## Calculated elastic constant C44 and transverse speed of sound of crystals of three elements

The following table gives calculated values for the elastic constant C44 and transverse speed of sound of 8 crystals of three elements. All values come from MACE-MPA-0 calculations performed in MACE 0.3.16.

```
crystal            C44 (GPa)  transverse speed of sound (km/s)
BaMg2Sb2 (P-3m1)        28.0                               2.3
SnPb2Se3 (P-3m1)        32.3                               1.7
Zn3Se2S (I-4m2)         39.5                               2.4
MgZnO2 (P3m1)           40.9                               3.2
Y2Ga5In (I4/mmm)        44.6                               2.4
Mg4VN4 (P-43m)          71.1                               5.1
TiTaB2 (P4/mmm)        103.6                               4.1
Fe9NiPd2 (P4/mmm)      110.4                               2.6
```

The extremes of the transverse speed of sound in this set are Mg4VN4, at 5.1 km/s, and SnPb2Se3, at 1.7 km/s, the former being the highest and the latter the lowest. A higher transverse speed of sound is usually accompanied by a higher elastic constant C44 in this table. An exception is Mg4VN4 compared with Fe9NiPd2. Its transverse speed of sound is higher: 5.1 km/s versus 2.6 km/s. Its elastic constant C44 is lower: 71.1 GPa versus 110.4 GPa.